Crystals that contain lithium: calculated minimum optical phonon frequency and maximum zone-centre phonon frequency without LO shift

What follows is a table of 8 crystals that contain lithium with their minimum optical phonon frequency and maximum zone-centre phonon frequency without LO shift, each value calculated with PET-OMAD-S in UPET 0.3.1.

```
crystal            min. optical phonon at Γ (cm⁻¹)  max. phonon at Γ, no LO shift (cm⁻¹)
NaLiAsPN4 (I-4)                             168.27                                   932
LiNbO2 (P6_3/mmc)                            68.58                                   674
Li2GaPd (F-43m)                             157.98                                   419
Li2ScAg2 (C2/m)                             103.75                                   405
Li3Ga2 (R-3m)                               135.52                                   393
Li2ScTaSe4 (P2/m)                            75.40                                   335
KLiMgTe2 (I-4m2)                             60.05                                   322
LiCuSb (P6_3mc)                              64.78                                   293
```

The minimum optical phonon frequency and the maximum zone-centre phonon frequency without LO shift broadly go together here, so that a higher minimum optical phonon frequency usually comes with a higher maximum zone-centre phonon frequency without LO shift. An example that does not follow the pattern is Li3Ga2, whose minimum optical phonon frequency of 135.52 cm⁻¹ exceeds the 68.58 cm⁻¹ of LiNbO2, while the maximum zone-centre phonon frequency without LO shift of Li3Ga2 (393 cm⁻¹) is lower than that of LiNbO2 (674 cm⁻¹).